# Calculated Fermi velocity, degree of spin polarisation near the Fermi level and maximum atomic spin moment of crystals of two elements

Listed below are 13 crystals of two elements. For each, the Fermi velocity, degree of spin polarisation near the Fermi level and maximum atomic spin moment were calculated with PBE, using FLEUR. Atomic positions and cells were relaxed beforehand with PBEsol.

| crystal | structure | mean Fermi velocity (×10⁵ m/s) | degree of spin polarisation (%) | max. spin moment of an atom (μB) |
|---|---|---|---|---|
| NiCu | Pmmn | 2.3 | 46.9 | 0.3 |
| VPd3 | I4/mmm | 3.0 | 26.8 | 0.4 |
| TiAu | WC type | 2.3 | 4.9 | 0.5 |
| CoRu2 | CdI2 type | 3.9 | 1.6 | 1.0 |
| CrP | P6_3/mmc | 2.1 | 43.0 | 1.2 |
| Co3Cu | I4/mmm | 2.5 | 74.2 | 1.7 |
| FeCo2 | CdI2 type | 3.0 | 48.9 | 2.4 |
| FeNi3 | R-3m | 2.8 | 64.8 | 2.4 |
| FeCo | I4_1/amd | 2.5 | 39.9 | 2.5 |
| FeNi | C2/m | 2.7 | 57.7 | 2.5 |
| FeNi3 | P4/mmm | 2.7 | 66.5 | 2.6 |
| Fe3Ni | Fm-3m | 2.1 | 62.2 | 2.7 |
| HoBi | rock salt | 0.3 | 96.1 | 3.6 |

Among these crystals, the maximum atomic spin moment is largest for HoBi (3.6 μB). It is smallest for NiCu (0.3 μB). In most cases, the crystal with the higher degree of spin polarisation near the Fermi level also has the larger maximum atomic spin moment. Some pairs break this pattern. Co3Cu and FeCo form an exception. The degree of spin polarisation near the Fermi level of Co3Cu is 74.2 %, against 39.9 % for FeCo. The maximum atomic spin moment of Co3Cu is 1.7 μB, which is smaller than the 2.5 μB of FeCo. For the 6 crystals that contain iron, the maximum atomic spin moment averages 2.5 μB. For all others it averages 1.2 μB.